Calculated band gap, surface energy and ionisation energy of films that contain selenium

Here I collect 14 films that contain selenium together with their band gap, surface energy and ionisation energy. All values come from my own LDA calculations in GPAW.

| crystal | crystal structure | film | band gap (eV) | surface energy (J/m²) | ionisation energy (eV) |
|---|---|---|---|---|---|
| Pb2TeSe(11-20) | R-3m | 8.8 Å | 0.8 | 0.422 | 4.9 |
| Bi3SbTe5Se(010) | Cm | 4.3 Å | 1.0 | 0.381 | 4.8 |
| MgZnSe2(11-20) | R3m | 8.1 Å | 2.2 | 0.520 | 6.1 |
| Cd2SeS(100) | Pmn2_1 | 6.2 Å | 1.8 | 0.467 | 6.1 |
| Zn2SeS(11-20) | P3m1 | 7.7 Å | 2.3 | 0.530 | 6.1 |
| Pb3TeSeS(11-20) | P3m1 | 4.3 Å | 1.4 | 0.336 | 5.0 |
| Hg2TeSe(11-20) | P3m1 | 8.9 Å | 0.7 | 0.215 | 5.4 |
| Zn3SeS2(100) | Imm2 | 5.7 Å | 2.0 | 0.642 | 6.0 |
| LiSbSe2(010) | Cm | 8.4 Å | 0.2 | 0.324 | 5.0 |
| TlSe(101) | I4/mcm | 5.2 Å | 0.6 | 0.352 | 4.8 |
| GaTlSe2(100) | I4/mcm | 7.8 Å | 0.7 | 0.276 | 5.9 |
| Sb4Te3Se3(010) | Cm | 4.1 Å | 1.2 | 0.316 | 5.0 |
| BeSe(110) | zinc blende | 3.6 Å | 3.3 | 0.596 | 6.5 |
| ZnCd2Te2Se(010) | Imm2 | 6.5 Å | 1.1 | 0.429 | 5.3 |

On the whole, crystals with a higher surface energy also have a larger band gap, though the rule is not strict. Not every pair fits. For Pb2TeSe(11-20) and Pb3TeSeS(11-20) the surface energy is 0.422 J/m² and 0.336 J/m², the band gap 0.8 eV and 1.4 eV, so Pb2TeSe(11-20) has the smaller band gap in spite of its higher surface energy. Among the 4 crystals that contain zinc, the surface energy averages 0.530 J/m². Among the others it averages 0.368 J/m².